For 8 crystals of space group Fm-3m that contain fluorine, the density and mean nearest-neighbour distance were calculated with CHGNet 0.3.0 using the chgnet package. The results are tabulated below. The mean atomic mass in the table was not calculated in these runs. It follows from the formula.

| crystal | mean atomic mass (u) | density (g/cm³) | mean nearest-neighbour distance (Å) |
|---|---|---|---|
| Cs2AuPdF6 | 68.3 | 6.150 | 2.3664 |
| Cs2RbInF6 | 58.0 | 4.300 | 2.4338 |
| Cs2KInF6 | 53.4 | 4.213 | 2.4097 |
| Cs2NaInF6 | 51.8 | 4.617 | 2.3681 |
| Cs2LiInF6 | 50.2 | 4.784 | 2.3480 |
| Rb2CoF6 | 38.2 | 3.578 | 2.1037 |
| K2FeAgF6 | 35.6 | 3.521 | 2.2331 |
| K2NaInF6 | 33.0 | 3.297 | 2.3148 |

At the top of the range for mean nearest-neighbour distance stood Cs2RbInF6 with 2.4338 Å, and at the bottom stood Rb2CoF6 with 2.1037 Å. In most cases, a crystal with a larger mean nearest-neighbour distance also showed a higher mean atomic mass. Against this tendency, the mean atomic mass of Cs2KInF6 (53.4 u) was lower than that of Cs2AuPdF6 (68.3 u), even though Cs2KInF6 had the larger mean nearest-neighbour distance (2.4097 Å against 2.3664 Å). The series Cs2LiInF6 2.3480 Å, Cs2NaInF6 2.3681 Å, Cs2KInF6 2.4097 Å, Cs2RbInF6 2.4338 Å showed the mean nearest-neighbour distance rising at each step down the group. Cs2AuPdF6 and Cs2NaInF6 had nearly the same mean nearest-neighbour distance (2.3664 Å and 2.3681 Å) but clearly different values of mean atomic mass (68.3 u and 51.8 u).